**Crystals that contain zirconium and their density of states near the Fermi level and mean nearest-neighbour distance**

Each row of the table is one of 15 crystals that contain zirconium. The columns give the density of states near the Fermi level and mean nearest-neighbour distance. These are results of PBEsol calculations in GPAW.

| crystal | DOS within 0.2 eV of the Fermi level (states/eV per atom) | mean nearest-neighbour distance (Å) |
|---|---|---|
| ZrInFeCo (F-43m) | 0.33 | 2.67 |
| ZrGeSb (P4/nmm) | 0.34 | 2.82 |
| Zr4Al2CN (P-3m1) | 0.38 | 2.44 |
| Zr3Cu4Pb2 (P-62m) | 0.44 | 2.58 |
| ZrGaCo2 (Heusler) | 0.46 | 2.59 |
| Zr2HC (R-3m) | 0.49 | 2.29 |
| ZrHfNb2Si4 (Pmmm) | 0.50 | 2.63 |
| Ca3Zr3Sn2C2 (P-4m2) | 0.51 | 2.50 |
| Zr2N (rutile) | 0.51 | 2.25 |
| ZrSi2SnC2 (P3m1) | 0.56 | 2.05 |
| Zr5Te4 (I4/m) | 0.60 | 2.92 |
| ZrRu2N3 (P-3m1) | 0.61 | 2.14 |
| Zr6TiTe2 (P-62m) | 0.81 | 2.84 |
| ScZrTaV (Pmm2) | 1.06 | 2.84 |
| BaLu2Zr (P-6m2) | 1.19 | 3.26 |

The mean nearest-neighbour distance does not tell us much about the density of states near the Fermi level here. No crystal in the table has a mean nearest-neighbour distance above that of BaLu2Zr, which is 3.26 Å. No crystal has one below that of ZrSi2SnC2, which is 2.05 Å. The mean nearest-neighbour distance of ZrGeSb is 2.82 Å, close to the 2.84 Å of Zr6TiTe2. Yet the density of states near the Fermi level of ZrGeSb is 0.34 states/eV per atom, while that of Zr6TiTe2 is 0.81 states/eV per atom.